## Table of bulk modulus and Fermi velocity for crystals that contain aluminium

The values in the table are computed ones: the bulk modulus and Fermi velocity of 6 crystals that contain aluminium, from LDA runs in CP2K.

| crystal | bulk modulus (GPa) | mean Fermi velocity (×10⁵ m/s) |
|---|---|---|
| Al3Cu (P4/mmm) | 101.0 | 10.5 |
| Al2Ni (antifluorite) | 130.2 | 9.1 |
| Al2Co (CdI2 type) | 129.5 | 4.8 |
| LaAlGa (P-6m2) | 73.4 | 4.3 |
| Ca3Al (Fm-3m) | 28.5 | 3.8 |
| La3Al (Cu3Au type) | 45.0 | 3.7 |

The bulk modulus spans the range from 28.5 GPa for Ca3Al to 130.2 GPa for Al2Ni. Most crystals with a higher Fermi velocity also show a higher bulk modulus, but this holds as a tendency rather than a rule. The tendency does not hold for Al3Cu and Al2Ni. The Fermi velocity of Al3Cu is higher, 10.5 ×10⁵ m/s compared with 9.1 ×10⁵ m/s, but its bulk modulus, 101.0 GPa, is lower than that of Al2Ni, 130.2 GPa.